**Crystals that contain scandium, calculated minimum direct gaps**

Minimum direct gaps were calculated for 8 crystals that contain scandium with GLLB-SC in GPAW and are collected below. Crystal structures were relaxed with PBE before these calculations. Mean atomic mass is not a calculated result. It follows from the formula.

```
crystal,minimum direct gap (eV),mean atomic mass (u)
ScAl7N8 (Pm),6.1,21.62
ScAlIn2N4 (P2/m),2.3,44.70
ScGaN2 (Pna2_1),5.2,35.67
ScAl2BiO6 (R3),5.2,40.39
ScAlN2 (C2/m),2.9,24.99
ScF3 (Fm-3m),7.4,25.49
YScNb2O8 (P1),5.2,37.31
Sc2Ge3Te3Se3 (C2/m),1.0,84.32
```

Range of minimum direct gap: from 1.0 eV for Sc2Ge3Te3Se3 to 7.4 eV for ScF3. Crystals with a larger minimum direct gap mostly have a lower mean atomic mass. Counterexample: minimum direct gap of ScGaN2 is larger than that of ScAlN2 (5.2 eV, 2.9 eV), yet the mean atomic mass of ScGaN2 is higher (35.67 u, 24.99 u).